**Comparison of films with (010) faces that contain nitrogen by band gap, surface energy, ionisation energy and electron affinity**

All values below come from PBEsol calculations in Quantum ESPRESSO and give the band gap, surface energy, ionisation energy and electron affinity of 13 films with (010) faces that contain nitrogen.

| crystal | crystal structure | film | band gap (eV) | surface energy (J/m²) | ionisation energy (eV) | electron affinity (eV) |
|---|---|---|---|---|---|---|
| NbNO(010) | P2_1/c | 7.5 Å | 0.847 | 2.9 | 3.16 | 2.3 |
| Y2Sc3N5(010) | Immm | 4.6 Å | 0.451 | 1.1 | 3.11 | 2.7 |
| ScAlGaN3(010) | Imm2 | 8.7 Å | 1.880 | 1.1 | 4.55 | 2.7 |
| Sc3In2N5(010) | Immm | 6.8 Å | 1.221 | 1.1 | 4.04 | 2.8 |
| YSc2InN4(010) | C2/m | 8.2 Å | 0.698 | 2.4 | 3.55 | 2.9 |
| Sc3Al2N5(010) | Immm | 8.8 Å | 0.747 | 1.2 | 3.91 | 3.2 |
| AlGa2N3(010) | Immm | 4.2 Å | 1.431 | 1.2 | 4.65 | 3.2 |
| TiSiN2O(010) | Cc | 8.7 Å | 1.769 | 1.6 | 5.14 | 3.4 |
| GaAlN2(010) | Cm | 6.3 Å | 2.326 | 2.1 | 5.95 | 3.6 |
| ScInN2(010) | C2/m | 6.5 Å | 0.325 | 2.1 | 4.40 | 4.1 |
| InAlN2(010) | Pna2_1 | 10.0 Å | 1.276 | 1.9 | 5.58 | 4.3 |
| GaInN2(010) | Cm | 6.7 Å | 0.896 | 1.5 | 5.55 | 4.7 |
| SiGeN2O(010) | Cm | 6.0 Å | 1.912 | 1.9 | 6.60 | 4.7 |

As a rule, where the electron affinity is larger, the ionisation energy is higher too. Compare Sc3Al2N5(010) with ScAlGaN3(010): the electron affinity of Sc3Al2N5(010) is larger at 3.2 eV (against 2.7 eV), but its ionisation energy of 3.91 eV is lower than the 4.55 eV of ScAlGaN3(010).